### Debye temperature, shear modulus, density and longitudinal speed of sound for a set of crystals of four elements

For 16 crystals of four elements I computed Debye temperature, shear modulus, density and longitudinal speed of sound at the PET-MAD-S 1.6+D3(BJ) level in UPET 0.3.1. The table gives the values.

| crystal | elastic Debye temperature (K) | shear modulus (GPa) | density (g/cm³) | longitudinal speed of sound (km/s) |
|---|---|---|---|---|
| Cs3Rb2Ca2As3 (Imm2) | 180.5 | 13 | 3.90 | 3.2 |
| MgCd4Te3Se2 (R3m) | 167.8 | 13 | 5.32 | 3.4 |
| CsRb4Ca2As3 (I4/mmm) | 199.8 | 14 | 3.62 | 3.4 |
| Al2GaIn2Sb5 (Imm2) | 228.5 | 24 | 5.16 | 3.9 |
| In3SbAsP (P3m1) | 227.0 | 24 | 5.45 | 4.0 |
| Ga3In2SbAs4 (I-4m2) | 264.1 | 31 | 5.55 | 4.2 |
| Ga3In3Sb2N4 (Cm) | 265.6 | 28 | 6.70 | 4.4 |
| AlGa2Sb2As (Imm2) | 285.8 | 34 | 5.07 | 4.5 |
| BaZnPF (P4/nmm) | 315.6 | 35 | 5.26 | 4.5 |
| Al5SbAs3P (R3m) | 371.8 | 38 | 3.65 | 5.7 |
| Sc2In2N3F3 (C2) | 442.7 | 52 | 5.16 | 6.0 |
| YScInN3 (Imm2) | 594.6 | 111 | 6.31 | 7.3 |
| Al2BAsP2 (I-4m2) | 554.9 | 60 | 3.13 | 7.5 |
| Al3Ga3WO12 (R3) | 645.4 | 104 | 6.17 | 7.7 |
| AlB2PN2 (Cm) | 634.9 | 46 | 2.27 | 8.0 |
| YSc3Al4N8 (R-3m) | 905.2 | 162 | 4.58 | 9.7 |

Comparing the longitudinal speed of sound with the density, I find no consistent pattern.